PBE calculations in VASP gave the mean nearest-neighbour distance and longitudinal speed of sound listed here for 8 crystals that contain cadmium.

```
crystal,structure,mean nearest-neighbour distance (Å),longitudinal speed of sound (km/s)
Mg3Zn2CdTe6,P3m1,2.75,3.5
MgCd2HgSe4,Pmm2,2.64,3.4
CdPdO2,Pmna,2.09,4.7
Ba3CdF8,Pm-3m,2.53,3.9
MgCdGe2As4,I-4,2.52,4.3
MgZn2CdS4,P3m1,2.40,5.0
MgCdSn2O6,R3,2.09,5.8
InCd3,Cu3Au type,3.24,2.4
```

Where the mean nearest-neighbour distance is larger, the longitudinal speed of sound tends to be lower. Mg3Zn2CdTe6 goes against this: its mean nearest-neighbour distance is larger than that of MgCd2HgSe4 (2.75 Å against 2.64 Å), yet its longitudinal speed of sound is higher (3.5 km/s against 3.4 km/s).